# Crystals with the antifluorite structure compared by lattice parameters a

Calculations with PBE in VASP give the lattice parameters a shown here. The set holds 17 crystals with the antifluorite structure. The mean atomic mass is not a calculated result. It follows from the formula.

\begin{tabular}{lrr}
\hline
crystal & mean atomic mass (u) & a (Å) \\
\hline
Cu2O & 47.70 & 5.17 \\
V2Si & 43.32 & 5.69 \\
W2Si & 131.92 & 5.86 \\
Zr2B & 64.42 & 5.93 \\
Al2Au & 83.64 & 6.06 \\
Be2Te & 48.54 & 6.08 \\
Ta2Ag & 156.59 & 6.28 \\
Ta2Tl & 188.76 & 6.49 \\
Zr2Br & 87.45 & 6.53 \\
Li2Sc & 19.61 & 6.65 \\
In2Au & 142.20 & 6.70 \\
Sr2C & 62.42 & 6.76 \\
Pb2P & 148.46 & 7.12 \\
Y2Zr & 89.68 & 7.42 \\
Mg2I & 58.50 & 7.64 \\
Ca2Zr & 57.13 & 7.90 \\
Ba2Be & 94.56 & 7.95 \\
\hline
\end{tabular}

Knowing the mean atomic mass of a crystal here does not help predict its lattice parameter a. The largest lattice parameter a belongs to Ba2Be (7.95 Å). The smallest lattice parameter a belongs to Cu2O (5.17 Å).